# Maximum shift of a host atom, defect formation energy and outward shift of the neighbours of point defects in crystals that contain arsenic

Listed here are 9 point defects in crystals that contain arsenic with their maximum shift of a host atom, defect formation energy and outward shift of the neighbours, calculated at the SevenNet-0+D3(BJ) level using SevenNet 0.13.0.

| crystal | crystal structure | defect | max. shift of a host atom (Å) | defect formation energy (eV) | mean outward shift of neighbours (Å) |
|---|---|---|---|---|---|
| Al2In3As2P3 | R3m | As vacancy (next to 4 Al), cell of 29 atoms | 0.582 | 3.63 | −0.345 |
| Al5As3P2 | R3m | P vacancy (site 1 of 2), cell of 39 atoms | 0.807 | 3.74 | −0.326 |
| AlInAsP | R3m | As vacancy (next to 3 Al and 1 In), cell of 31 atoms | 1.300 | 2.92 | −0.356 |
| AlGaSbAs | R3m | Ga vacancy, cell of 27 atoms | 0.362 | 0.93 | −0.328 |
| In6As5P | Cm | As vacancy (site 2 of 5), cell of 35 atoms | 0.583 | 1.35 | −0.526 |
| AlIn2SbAs2 | P3m1 | As-on-Sb antisite, cell of 24 atoms | 0.214 | −0.47 | −0.142 |
| AlGa2InAsP3 | Pm | Ga vacancy (next to 4 P), cell of 31 atoms | 0.410 | 2.76 | −0.277 |
| AlGa5As4P2 | Pm | As vacancy (site 2 of 4), cell of 23 atoms | 0.577 | 2.70 | −0.353 |
| In2AsP | Pm | As-on-In antisite (site 6 of 6), cell of 24 atoms | 0.110 | 0.91 | −0.101 |

The defect formation energy ranges from −0.47 eV for the As-on-Sb antisite in AlIn2SbAs2 to 3.74 eV for the P vacancy in Al5As3P2. As a tendency, the maximum shift of a host atom and the defect formation energy rise together: the crystals whose maximum shift of a host atom is larger are mostly those whose defect formation energy is higher. The tendency does not hold for the As vacancy in In6As5P and the Ga vacancy in AlGa2InAsP3. The maximum shift of a host atom is 0.583 Å for the As vacancy in In6As5P and 0.410 Å for the Ga vacancy in AlGa2InAsP3, so it is larger for the As vacancy in In6As5P, whereas the defect formation energy of the As vacancy in In6As5P (1.35 eV) is lower than that of the Ga vacancy in AlGa2InAsP3 (2.76 eV). The As vacancy in Al2In3As2P3 and the As vacancy in In6As5P have nearly the same maximum shift of a host atom (0.582 Å and 0.583 Å), yet their defect formation energies differ clearly: 3.63 eV against 1.35 eV. The defects are neutral, and their energies refer to atoms exchanged with the pure elements.